# Crystals of space group P6_3mc: minimum direct gaps

For 8 crystals of space group P6_3mc, we calculated the minimum direct gaps. The calculations used HSE06 and were carried out in PySCF. The atomic positions and cells come from an earlier relaxation with PBEsol. The calculations did not produce the mean atomic mass. It follows from the formula of each crystal.

| crystal | mean atomic mass (u) | minimum direct gap (eV) |
|---|---|---|
| ZnS | 49 | 3.194 |
| KSnP | 63 | 1.660 |
| SnC | 65 | 2.733 |
| KZnSb | 75 | 0.891 |
| ZnHgS2 | 83 | 1.202 |
| ZnCdSe2 | 84 | 1.420 |
| ZnHgSe2 | 106 | 0.471 |
| HgZnTe2 | 130 | 0.597 |

Crystals with a higher mean atomic mass tend to have a smaller minimum direct gap. The tendency does not hold for ZnCdSe2 and KZnSb. Of the two, ZnCdSe2 has the higher mean atomic mass, at 84 u compared with 75 u. But its minimum direct gap of 1.420 eV is larger than the 0.891 eV of KZnSb.

Crystals that contain mercury number 3 here. They have a mean minimum direct gap of 0.757 eV, while the others have one of 1.980 eV. Of all the crystals here, ZnS has the largest minimum direct gap, at 3.194 eV. ZnHgSe2 has the smallest, at 0.471 eV.